Results for crystals of space group P222: volume per atom, lattice parameter c, minimum direct gap and lattice parameter b

In the table I have put together the volume per atom, lattice parameter c, minimum direct gap and lattice parameter b of 6 crystals of space group P222. I calculated every value myself in VASP at the PBE+D3(BJ) level.

```
crystal    volume per atom (Å³)   c (Å)  minimum direct gap (eV)  b (Å)
AlPS4                     24.39  9.2045                     2.63   5.64
Al2BiPO8                  15.49  6.9166                     1.77   5.57
Al2SbPO8                  14.97  6.9278                     2.93   5.38
Al2SbAsO8                 15.19  6.6785                     2.56   5.38
Al2AsNO8                  14.41  7.5376                     2.87   5.06
Al2AsPO8                  14.63  7.2391                     3.60   5.05
```

Crystals with a larger lattice parameter b mostly have a larger volume per atom as well, though this is a tendency and not a strict rule. I noticed at least one case that does not fit. With 5.06 Å, the lattice parameter b of Al2AsNO8 is larger than the 5.05 Å of Al2AsPO8, but the volume per atom of Al2AsNO8 is smaller, at 14.41 Å³ against 14.63 Å³. The crystals Al2AsPO8 5.05 Å, Al2SbPO8 5.38 Å, Al2BiPO8 5.57 Å differ only in one element, which moves down a group. Along this series the lattice parameter b increases every time.